## Volume per atom, maximum atomic spin moment and band gap on the k-point mesh for a set of crystals of three elements

This table holds calculated values of the volume per atom, maximum atomic spin moment and band gap on the k-point mesh for 13 crystals of three elements, obtained with PBE+U in VASP. Gaps under 0.1 eV are given as zero. Unlike the other values, the mean atomic mass follows from the formula and requires no calculation.

| crystal | volume per atom (Å³) | max. spin moment of an atom (μB) | gap on the k-point mesh (eV) | mean atomic mass (u) |
|---|---|---|---|---|
| EuRu4P12 (Im-3) | 15.6 | 6.63 | 0.00 | 54.6 |
| EuMoB2 (Imma) | 16.6 | 6.68 | 0.00 | 67.4 |
| EuPt4C (Pnma) | 16.9 | 6.71 | 0.00 | 157.4 |
| V4AgO10 (Cm) | 13.3 | 1.02 | 0.32 | 31.4 |
| BaMn3O4 (R-3c) | 14.9 | 4.49 | 0.43 | 45.8 |
| SrCr4O9 (Pmmn) | 11.8 | 2.25 | 0.55 | 31.4 |
| MnAs3O9 (P-1) | 16.7 | 3.87 | 1.15 | 32.6 |
| Sr3V4O9 (C2) | 12.9 | 1.89 | 1.56 | 38.2 |
| MnBiF6 (Cmme) | 13.7 | 3.87 | 1.60 | 47.2 |
| SrMnF5 (P2_12_12_1) | 15.2 | 3.83 | 2.19 | 33.9 |
| CaCoF5 (C2/c) | 14.6 | 3.26 | 2.30 | 27.7 |
| Y2Ni2O5 (Pbam) | 11.5 | 1.74 | 2.79 | 41.7 |
| Ta2Ni3O8 (P-1) | 11.1 | 1.80 | 3.31 | 51.2 |

Crystals with a larger maximum atomic spin moment tend to have a larger volume per atom as well, though the relation is not strict. EuRu4P12 and MnAs3O9 go against this tendency: EuRu4P12 has the larger maximum atomic spin moment (6.63 μB against 3.87 μB), yet its volume per atom is smaller (15.6 Å³ against 16.7 Å³). The 3 crystals that contain europium have a mean maximum atomic spin moment of 6.67 μB, the others a mean of 2.80 μB. EuPt4C has the largest maximum atomic spin moment in the table, 6.71 μB, and V4AgO10 has the smallest, 1.02 μB.